Mean nearest-neighbour distance, effective electron mass and effective hole mass for a set of crystals of space group Cm

The values below are calculated, not measured. They give the mean nearest-neighbour distance, effective electron mass and effective hole mass of 11 crystals of space group Cm, from PBEsol runs in VASP 6.6.1. The mean atomic mass is not a calculated result. It follows from the formula.

| crystal | mean nearest-neighbour distance (Å) | electron mass (mₑ) | mean atomic mass (u) | hole mass (mₑ) |
|---|---|---|---|---|
| Zn3HgTeSe3 | 2.50 | 0.047 | 95.2 | 0.2 |
| Zn3CdHgTe5 | 2.67 | 0.051 | 114.7 | 0.1 |
| Al2GaIn5N8 | 2.00 | 0.091 | 50.6 | 0.3 |
| Mg2CdHgTe4 | 2.79 | 0.098 | 109.0 | 0.2 |
| MgCd2Te2Se | 2.67 | 0.099 | 97.2 | 0.2 |
| Mg4ZnCdTe6 | 2.74 | 0.152 | 86.7 | 0.4 |
| Ge3Sn2TeSe2S2 | 2.61 | 0.157 | 80.5 | 0.1 |
| ScAl2Ga3N6 | 1.93 | 0.255 | 32.7 | 1.5 |
| AlGa2BAs4 | 2.27 | 0.307 | 59.6 | 0.1 |
| Cd2PbTe2Se | 2.75 | 0.307 | 127.7 | 0.5 |
| YAl3P4 | 2.40 | 0.563 | 36.7 | 1.1 |

- As a rule, the mean atomic mass is higher where the mean nearest-neighbour distance is larger. The rule does not always hold.
- Among the departures from this tendency is Mg4ZnCdTe6. Its mean nearest-neighbour distance of 2.74 Å exceeds the 2.67 Å of Zn3CdHgTe5, whereas its mean atomic mass (86.7 u) is lower than the 114.7 u found for Zn3CdHgTe5.
- Compare Mg4ZnCdTe6 with Cd2PbTe2Se. Their mean nearest-neighbour distance is close, 2.74 Å and 2.75 Å. But the mean atomic mass is 86.7 u for Mg4ZnCdTe6 and 127.7 u for Cd2PbTe2Se.